# Films that contain cobalt: density of states near the Fermi level, work function and surface energy

Below are 12 films that contain cobalt with their density of states near the Fermi level, work function and surface energy. All values come from LDA calculations run in GPAW.

```
crystal          crystal structure    film  DOS within 0.2 eV of the Fermi level (states/eV per atom)  work function (eV)  surface energy (J/m²)
LuCoTeSe(11-20)               P3m1   3.7 Å                                                      1.057                4.60                    0.7
Co2PdSi6(10-11)              P-3m1   9.3 Å                                                      0.410                5.25                    1.4
CoAg(11-20)                WC type   6.6 Å                                                      1.092                4.70                    1.5
Al3CoAu(11-20)                P3m1   4.1 Å                                                      0.665                4.80                    1.7
CoSi2(111)                fluorite  18.3 Å                                                      0.470                5.27                    1.8
CoPdO2(11-20)                 R-3m   7.0 Å                                                      0.586                4.92                    2.0
Al2CoCu(010)                  Cmmm  14.0 Å                                                      0.713                4.75                    2.2
Co2NiSi6(10-10)              P-3m1  13.0 Å                                                      0.367                5.11                    2.3
MnCo2Si(110)               Heusler   5.8 Å                                                      0.834                5.08                    2.5
CoRh(100)                     Pmmn   9.1 Å                                                      1.692                4.96                    3.0
Co4Cu(001)                    Immm   6.1 Å                                                      1.014                4.87                    3.2
Co3Cu2(001)                   Immm  12.1 Å                                                      1.222                4.59                    3.3
```

The density of states near the Fermi level is highest for CoRh(100) and lowest for Co2NiSi6(10-10), with values of 1.692 states/eV per atom and 0.367 states/eV per atom. There is a general tendency for the density of states near the Fermi level to be lower in crystals where the work function is larger. CoRh(100) and Al2CoCu(010) break the pattern. CoRh(100) has the larger work function, 4.96 eV to 4.75 eV, but its density of states near the Fermi level is higher, 1.692 states/eV per atom to 0.713 states/eV per atom. Crystals that contain silicon (4 of them) average 0.520 states/eV per atom in density of states near the Fermi level, compared with 1.005 states/eV per atom for the remaining entries.